### A table of net spin moment per atom and degree of spin polarisation near the Fermi level for crystals that contain nickel

Calculations with PBE in CP2K supply the net spin moment per atom and degree of spin polarisation near the Fermi level of 16 crystals that contain nickel, which the following table sets side by side. We take the structures as relaxed with PBEsol and do not relax them again.

| crystal | structure | net moment per atom (μB) | degree of spin polarisation (%) |
|---|---|---|---|
| Fe2CoNiB4 | Pm | 0.162 | 57 |
| NbCoNiIr | Pmmm | 0.164 | 53 |
| YNi5 | P6/mmm | 0.234 | 27 |
| La2MnNiS6 | Fm-3m | 0.347 | 15 |
| MnFe2NiB4 | Pm | 0.420 | 43 |
| Co2NiSi | Heusler | 0.614 | 57 |
| MnNi6Pt | P4/mmm | 0.917 | 50 |
| FeNiAu2 | P4/mmm | 0.940 | 74 |
| CrNiSb | half-Heusler | 1.022 | 81 |
| Mn2NiCuSb2 | R3m | 1.453 | 9 |
| Mn3Ni2Pt3 | P4mm | 1.550 | 1 |
| FeNi | C2/m | 1.623 | 63 |
| FeCo2Ni | P4/mmm | 1.627 | 67 |
| Mn3AlNi4 | Im-3m | 1.649 | 48 |
| Fe4CoNi3 | I4/mmm | 1.731 | 47 |
| Fe2Ni | Immm | 1.959 | 59 |

The largest net spin moment per atom belongs to Fe2Ni (1.959 μB) and the smallest to Fe2CoNiB4 (0.162 μB). The net spin moment per atom and the degree of spin polarisation near the Fermi level show no clear relation in this table.